For 8 crystals that contain phosphorus, the densities of states near the Fermi level were calculated with MS2, using GPAW, and the results are collected in the following table. The crystal structures had been relaxed with r2SCAN before these calculations were made. Unlike the other columns, the mean atomic mass is obtained from the formula alone and was not calculated.

| crystal | mean atomic mass (u) | DOS within 0.2 eV of the Fermi level (states/eV per atom) |
|---|---|---|
| AlP (NiAs type) | 28.98 | 0.124 |
| CoP (Pnma) | 44.95 | 0.484 |
| NbP (WC type) | 61.94 | 0.235 |
| Y3InP4 (Pm-3m) | 63.18 | 0.169 |
| BaSbPO2 (P4/mmm) | 64.41 | 0.442 |
| GaWP (C2) | 94.85 | 0.278 |
| In2SbP (P4/mmm) | 95.59 | 0.572 |
| SrPt2BiP (I4mm) | 143.55 | 0.496 |

The mean atomic mass and the density of states near the Fermi level are seen to rise together in most cases, so that crystals with a higher mean atomic mass tend to show a higher density of states near the Fermi level. An exception to this is found in Y3InP4 and CoP. The mean atomic mass of Y3InP4 is higher (63.18 u against 44.95 u), yet its density of states near the Fermi level is lower, at 0.169 states/eV per atom compared with 0.484 states/eV per atom. The crystals Y3InP4 and BaSbPO2 have nearly the same mean atomic mass (63.18 u and 64.41 u), yet their values of density of states near the Fermi level differ clearly: 0.169 states/eV per atom against 0.442 states/eV per atom. The density of states near the Fermi level ranges from 0.124 states/eV per atom for AlP to 0.572 states/eV per atom for In2SbP.